Density of states near the Fermi level and work function across films that contain germanium

The table lists density of states near the Fermi level and work function for 18 films that contain germanium, calculated with r2SCAN in the unnamed code. All structures had been relaxed with PBE before these calculations.

```
crystal            crystal structure                     film  DOS within 0.2 eV of the Fermi level (states/eV per atom)  work function (eV)
TiCo6Ge6(10-11)               P6/mmm                   11.4 Å                                                       0.65                4.93
ZrCo6Ge6(10-11)               P6/mmm                    7.6 Å                                                       0.70                4.89
W2MoSi4Ge2(010)                 Imm2                    4.9 Å                                                       0.43                4.84
PdPtSiGe(010)                 P2_1/m                    7.2 Å                                                       0.34                4.72
HfTiSi2Ge2(110)                 F222                    6.5 Å                                                       0.41                4.70
Fe3Ge(111)                Cu3Au type                   10.5 Å                                                       0.72                4.70
Pt2SiGe(010)                  Pmc2_1                   18.2 Å                                                       0.36                4.67
Si4Ge2SnC3(11-20)                R3m                    5.3 Å                                                       0.20                4.63
Si2Ge3Sn2C(010)                   Cm                    9.7 Å                                                       0.27                4.59
WSiGe(010)                      Pmmn                    8.1 Å                                                       0.60                4.58
Pd2SiGe(001)                    P2_1                   10.7 Å                                                       0.27                4.56
TaWSi2Ge2(100)                  C2/m                   16.4 Å                                                       0.45                4.39
YAuGe(11-20)                  P6_3mc                    6.7 Å                                                       0.51                4.23
Ti3CoPd2Ge3(110)                Amm2                    7.1 Å                                                       0.62                4.20
Ga3Ge2(10-11)                   R-3m                   10.5 Å                                                       0.37                4.19
TiVSi2Ge2(110)                  F222                    8.4 Å                                                       0.71                4.14
Ru4Si2GePb(100)                    –  10 Å, Pb at the surface                                                       0.75                4.11
GePb3C2(11-20)                  P3m1                    6.0 Å                                                       0.24                3.66
```

The density of states near the Fermi level ranges from 0.20 states/eV per atom for Si4Ge2SnC3(11-20) to 0.75 states/eV per atom for Ru4Si2GePb(100). In this set, the work function does not follow the density of states near the Fermi level in any clear way. Averaged over the 3 crystals that contain carbon, the density of states near the Fermi level is 0.24 states/eV per atom. For the rest it is 0.53 states/eV per atom.